### Computed lattice parameter a and density for crystals of space group I4/mmm that contain hydrogen

This table holds calculated lattice parameter a and density for 7 crystals of space group I4/mmm that contain hydrogen, obtained with LDA in VASP. The mean atomic mass followed directly from the chemical formula.

```
crystal	a (Å)	density (g/cm³)	mean atomic mass (u)
HfH2	3.443	12.053	60.17
HgPb2H6	4.155	9.802	69.00
CuPb2H6	3.732	8.718	53.78
CdPb2H6	4.167	8.403	59.21
ZnPb2H6	3.526	8.231	53.98
MgPb2H6	4.079	7.175	49.42
TiH2	3.162	4.056	16.63
```

- Crystals with a higher density mostly had a higher mean atomic mass as well.
- One exception was HfH2: its density was higher than that of HgPb2H6 (12.053 g/cm³ against 9.802 g/cm³), yet its mean atomic mass was lower (60.17 u against 69.00 u).
- HgPb2H6 was less dense than HfH2 although its atoms were heavier, because they took up more room (11.69 Å³ per atom against 8.29 Å³).
- The density ranged from 4.056 g/cm³ for TiH2 to 12.053 g/cm³ for HfH2.